# Computed formation energies for crystals that contain sulfur

For 13 crystals that contain sulfur we calculated the formation energies with PBE+D3(BJ), using VASP. The results are collected in the table below. The mean atomic mass in the table is not a calculated result. It follows directly from the formula.

```
crystal       structure  formation energy (eV/atom)  mean atomic mass (u)
Ta3MoSeS7          P3m1                      -1.063                 78.52
TaW3Te2S6          P3m1                      -0.723                 98.34
HfSn3Se4S4           Pm                      -0.678                 81.56
W3SnSe3S5          P3m1                      -0.562                 88.95
In2SeS           P2_1/m                      -0.533                 85.17
In4TeSe2S            Cm                      -0.435                 97.11
PtWS4               R3m                      -0.354                 84.53
CdSbS3             C2/m                      -0.268                 66.07
ReSeS             P-3m1                      -0.255                 99.08
NbPt3Se4S4         P3m1                      -0.238                 93.52
HgS         zinc blende                      -0.193                116.33
Cu6Te5S            Pmm2                      -0.024                 87.61
NaS2           P6_3/mmc                       0.093                 29.04
```

- There is no clear connection here between formation energy and mean atomic mass.
- For the 7 crystals that contain selenium, the mean formation energy comes to -0.538 eV/atom. For all others it comes to -0.245 eV/atom.
- The formation energy spans a range from -1.063 eV/atom for Ta3MoSeS7 up to 0.093 eV/atom for NaS2.